# Table of lattice parameter a, minimum optical phonon frequency and maximum zone-centre phonon frequency without LO shift for crystals of space group Pmm2 that contain nitrogen

The following table holds calculated values of the lattice parameter a, minimum optical phonon frequency and maximum zone-centre phonon frequency without LO shift for 13 crystals of space group Pmm2 that contain nitrogen. The calculations were done with PBE in CP2K.

```
crystal,a (Å),min. optical phonon at Γ (cm⁻¹),"max. phonon at Γ, no LO shift (cm⁻¹)"
GaInAsN,3.58,59.80,430.51
GaInSbN,3.35,-25.34,486.52
AlInSbN,3.30,77.73,697.50
TaNb3N4,2.92,170.85,587.69
Nb2CN,2.88,180.48,596.51
AlGaPN,3.51,121.93,546.95
Al4SbP2N,3.73,76.26,615.17
BaCaIN,4.05,26.10,397.45
VWN2,2.77,211.09,630.75
Zr2TeN,3.30,97.86,343.39
TaNbN2,2.88,202.35,568.75
Sn2TeN,3.20,-130.33,283.13
WMoN2,2.86,100.07,573.52
```

A tendency can be seen for the lattice parameter a to be smaller where the minimum optical phonon frequency is higher. An exception is seen with AlGaPN and Sn2TeN: AlGaPN has the higher minimum optical phonon frequency (121.93 cm⁻¹ against -130.33 cm⁻¹), yet its lattice parameter a (3.51 Å) is larger than that of Sn2TeN (3.20 Å). For the 3 crystals that contain niobium, the mean lattice parameter a is 2.89 Å. For the remaining ones, it is 3.36 Å. In the phonon table, imaginary frequencies have been written as negative values. When one of these is found, the structure cannot be regarded as stable in its present form.